## Ionisation energy and minimum direct gap for a set of single layers that contain selenium

Below are 10 single layers that contain selenium with their ionisation energy and minimum direct gap, all calculated with PBE using VASP.

| crystal | ionisation energy (eV) | minimum direct gap (eV) |
|---|---|---|
| SiSe2 | 5.652 | 1.081 |
| GeSeS | 5.760 | 0.707 |
| Al2SeS2 | 4.034 | 0.560 |
| Sn4Te3Se | 4.202 | 0.764 |
| La2Se2O | 4.703 | 0.308 |
| Al6Se5S | 5.877 | 2.024 |
| YGeSbSe4 | 5.796 | 1.392 |
| Hf2SeS3 | 6.016 | 1.001 |
| GeBiSbSe4 | 5.556 | 1.028 |
| Hf3SeS5 | 6.133 | 1.222 |

Crystals with a higher ionisation energy mostly have a larger minimum direct gap. GeSeS breaks this tendency: its ionisation energy is higher than that of GeBiSbSe4 (5.760 eV against 5.556 eV), yet its minimum direct gap is smaller (0.707 eV against 1.028 eV). Another exception follows from Hf2SeS3 and SiSe2. Although Hf2SeS3 has a higher ionisation energy (6.016 eV, against 5.652 eV for SiSe2), its minimum direct gap is smaller: 1.001 eV against 1.081 eV. Hf3SeS5 has the highest ionisation energy in the table, 6.133 eV. Al2SeS2 has the lowest ionisation energy, 4.034 eV.